Effective hole mass, formation energy and band gap across crystals of space group I4/mmm that contain selenium

For 7 crystals of space group I4/mmm that contain selenium the effective hole mass, formation energy and band gap were computed with r2SCAN, using the unnamed plane-wave code, and the results are listed below.

| crystal | hole mass (mₑ) | formation energy (eV/atom) | band gap (eV) |
|---|---|---|---|
| Pb8Te4SeS3 | 0.1 | −0.5249 | 0.31 |
| Pb8Te4Se3S | 0.1 | −0.5497 | 0.37 |
| CaSe2 | 0.6 | −1.3582 | 0.60 |
| Pb3SeS2 | 0.1 | −0.6805 | 0.64 |
| Ba2HfSe4 | 0.8 | −2.0364 | 0.84 |
| MgPb2Te2Se | 0.2 | −0.6805 | 1.02 |
| Th2SeN2 | 0.4 | −2.1709 | 2.28 |

The largest band gap in the table belongs to Th2SeN2 (2.28 eV), and the smallest to Pb8Te4SeS3 (0.31 eV). The band gap and the formation energy broadly run in opposite directions here. A larger band gap usually means a lower formation energy, though not in every case.

The trend does not hold everywhere. MgPb2Te2Se has a larger band gap than CaSe2 (1.02 eV vs. 0.60 eV), and still its formation energy (−0.6805 eV/atom) is higher than that of CaSe2 (−1.3582 eV/atom). The 3 crystals that contain sulfur have a mean band gap of 0.44 eV, while the rest average 1.19 eV.